### Bulk modulus, shear modulus and minimum optical phonon frequency of crystals of space group Pmm2

This table covers 17 crystals of space group Pmm2. For each, it gives the bulk modulus, shear modulus and minimum optical phonon frequency, calculated with PET-OMat-S in UPET.

```
crystal	bulk modulus (GPa)	shear modulus (GPa)	min. optical phonon at Γ (cm⁻¹)
Ti2NbAl5	116.3	72.47	161.1
MnCoNi6	154.9	82.35	135.0
Mn2Ni4PdPt	159.2	81.00	109.0
Ni6PdPt	197.2	63.45	99.8
Cr3Ga2W3	202.9	103.91	97.2
In2Ni3Cu2Ag	123.1	38.90	88.0
MnFeNi3Pt3	139.1	92.60	87.0
InNi6Bi	139.4	39.71	83.5
NbPtIrW5	274.3	98.60	75.1
Al5NiRh2	132.0	60.42	70.9
Al4NiCu2Pt	141.2	43.22	63.7
Zr3Ta3Sb2	126.0	36.82	63.0
TaNb3Sb2As2	143.2	70.23	56.3
Al2In4As3P3	59.6	32.25	44.2
Sr2InSbS6	39.3	14.04	34.9
TiGa3In2Sb6	40.7	15.23	29.8
GaIn3Bi3As	33.7	16.69	21.3
```

A trend links the two properties. When the shear modulus is higher, the minimum optical phonon frequency is usually higher as well. NbPtIrW5 and Ni6PdPt go against this trend. The shear modulus of NbPtIrW5 is higher (98.60 GPa against 63.45 GPa). Yet its minimum optical phonon frequency is lower: 75.1 cm⁻¹ against 99.8 cm⁻¹. The results do not establish that all these crystals can be prepared. A number of them are known only in theory.